### Maximum gap near the Fermi level and defect formation energy of point defects in crystals that contain niobium

The values of maximum gap near the Fermi level and defect formation energy shown here for 8 point defects in crystals that contain niobium were obtained from calculations with r2SCAN, run in GPAW.

| crystal | crystal structure | defect | max. gap near the Fermi level (eV) | defect formation energy (eV) |
|---|---|---|---|---|
| K2TaNbO6 | Fm-3m | Ta vacancy, cell of 39 atoms | 1.388 | 18.95 |
| KNbO3 | Amm2 | Nb vacancy, cell of 29 atoms | 1.674 | 14.05 |
| RbNbO3 | Amm2 | Nb vacancy, cell of 29 atoms | 1.629 | 13.40 |
| YNbO4 | C2/c | O vacancy (3-fold site), cell of 23 atoms | 2.922 | 6.50 |
| K3TaNb2O9 | Amm2 | H interstitial, cell of 31 atoms | 2.292 | 0.85 |
| LuNbO4 | P2/c | Nb vacancy, cell of 23 atoms | 1.958 | 17.58 |
| Na2TaNbO6 | C2 | Nb interstitial, cell of 31 atoms | 2.607 | 3.17 |
| NbAlO4 | I-4m2 | O interstitial, cell of 31 atoms | 1.992 | 1.34 |

- As a rule, though not without exceptions, the defect formation energy is lower for crystals whose maximum gap near the Fermi level is larger.
- A departure from this pattern is seen for the O vacancy in YNbO4 and the H interstitial in K3TaNb2O9. Their maximum gaps near the Fermi level are 2.922 eV and 2.292 eV, so the O vacancy in YNbO4 has the larger maximum gap near the Fermi level, but the defect formation energies are 6.50 eV and 0.85 eV, so the defect formation energy of the O vacancy in YNbO4 is higher.
- Likewise, the Nb vacancy in LuNbO4 has the larger maximum gap near the Fermi level when set against the Nb vacancy in RbNbO3, at 1.958 eV versus 1.629 eV, while its defect formation energy, at 17.58 eV, is higher than the 13.40 eV of the Nb vacancy in RbNbO3.
- In defect formation energy, the table spans from the H interstitial in K3TaNb2O9, at 0.85 eV, up to the Ta vacancy in K2TaNbO6, at 18.95 eV.
- With maximum gaps near the Fermi level of 1.958 eV and 1.992 eV, the Nb vacancy in LuNbO4 and the O interstitial in NbAlO4 are almost alike in this respect, but the defect formation energy is 17.58 eV for the Nb vacancy in LuNbO4 and 1.34 eV for the O interstitial in NbAlO4.

The defect energies are given for neutral defects, with atoms exchanged with the pure elements.